Using CP2K 2026.2 and PBE+D3(BJ), we calculated the change in volume per atom, maximum gap near the Fermi level, substitution energy and distance to the site's neighbours of 7 point defects in crystals that contain aluminium, and the table that follows lists them for each crystal.

```
crystal   crystal structure                      defect  change in volume (%)  max. gap near the Fermi level (eV)  substitution energy (eV)  mean distance to neighbours (Å)
AlCuTe2               I-42d  Cd-doped, cell of 32 atoms                 1.057                                 1.0                     0.509                            2.788
Al2GaSb3               P3m1  Si-doped, cell of 24 atoms                −2.257                                 0.7                     0.882                            2.441
Al2SbAs               P-4m2  Ge-doped, cell of 32 atoms                 0.672                                 0.4                     1.278                            2.641
GaAlAs2               P-4m2  Sn-doped, cell of 32 atoms                 2.395                                 0.8                     1.446                            2.670
AlGaInP3               P3m1  Cd-doped, cell of 36 atoms                 0.941                                 1.1                     1.452                            2.555
Al4AsP3                 R3m  Ge-doped, cell of 32 atoms                 0.235                                 0.6                     1.796                            2.444
CaAlF5                 C2/c  Pb-doped, cell of 28 atoms                 5.659                                 4.4                     7.073                            2.249
```

The maximum gap near the Fermi level ranges from 0.4 eV for Ge-doped Al2SbAs up to 4.4 eV for Pb-doped CaAlF5. As a rule, though not without exceptions, the crystals whose change in volume per atom is larger are also those whose maximum gap near the Fermi level is larger. Not every pair follows the trend. Compare Ge-doped Al2SbAs and Si-doped Al2GaSb3: the change in volume per atom is 0.672 % for Ge-doped Al2SbAs and −2.257 % for Si-doped Al2GaSb3, while the maximum gap near the Fermi level is 0.4 eV and 0.7 eV, so here the maximum gap near the Fermi level is smaller for the crystal whose change in volume per atom is larger. All defects here are neutral, and their energies refer to atoms exchanged with the pure elements.